Results for crystals of three elements: Fermi velocities

Calculations with LDA, carried out in VASP 6.6.1, provided the Fermi velocities of the 8 crystals of three elements given in the table. The structures used here were obtained from a previous relaxation with PBEsol. The mean atomic mass depends only on the chemical formula and is therefore not a result of the calculations.

| crystal | mean Fermi velocity (×10⁵ m/s) | mean atomic mass (u) |
|---|---|---|
| PtTeSe (P3m1) | 5.41 | 134 |
| LiAuSn2 (P-3m1) | 9.86 | 110 |
| Co2PBr (P-6m2) | 2.13 | 57 |
| In2CO (R-3m) | 5.04 | 64 |
| MnAl2Fe (P4/mmm) | 2.64 | 41 |
| Al2CoCu (P4/mmm) | 4.42 | 44 |
| AlAu2Sn (P-6m2) | 10.73 | 135 |
| LaZnPt2 (P4/mmm) | 6.17 | 149 |

The Fermi velocities and mean atomic masses in the table are broadly correlated: crystals with a higher Fermi velocity mostly show a higher mean atomic mass. This trend is not followed by LiAuSn2 and PtTeSe. For LiAuSn2, the Fermi velocity is 9.86 ×10⁵ m/s and the mean atomic mass is 110 u, while for PtTeSe they are 5.41 ×10⁵ m/s and 134 u. Thus the Fermi velocity of LiAuSn2 is higher, but its mean atomic mass is lower. With 10.73 ×10⁵ m/s, AlAu2Sn has the highest Fermi velocity of all crystals in the table, whereas the Fermi velocity of Co2PBr is lowest, at 2.13 ×10⁵ m/s.